Mean nearest-neighbour distance, formation energy and density in crystals that contain hafnium, calculated values

Calculated data: mean nearest-neighbour distance, formation energy and density of 7 crystals that contain hafnium. Method: SevenNet-l3i5. Program: SevenNet 0.13.0. The mean atomic mass is not a calculated result. It follows from the formula.

| crystal | structure | mean nearest-neighbour distance (Å) | mean atomic mass (u) | formation energy (eV/atom) | density (g/cm³) |
|---|---|---|---|---|---|
| HfTi2GeO8 | I-4m2 | 1.844 | 39.6 | -2.5468 | 5.568 |
| Hf2VMo2N5 | R3m | 2.140 | 67.0 | -1.0257 | 10.501 |
| BaHfSO2 | P4/mmm | 2.382 | 76.0 | -2.7161 | 6.863 |
| Ba2SrHf4PbO12 | I4/mmm | 2.253 | 73.8 | -3.1668 | 8.412 |
| Hf5Nb3C8 | P4/mmm | 2.265 | 79.2 | -0.8283 | 10.836 |
| HfGeO4 | I-4m2 | 1.951 | 52.5 | -2.4767 | 6.896 |
| Li2HfF6 | P-31m | 2.027 | 34.0 | -3.5239 | 4.963 |

There is a tendency here. Crystals with a higher density usually have a higher formation energy. An example that breaks the trend is Ba2SrHf4PbO12, whose density of 8.412 g/cm³ is higher than the 5.568 g/cm³ of HfTi2GeO8, but whose formation energy of -3.1668 eV/atom is lower than the -2.5468 eV/atom of HfTi2GeO8. Density ranges from 4.963 g/cm³ for Li2HfF6 to 10.836 g/cm³ for Hf5Nb3C8.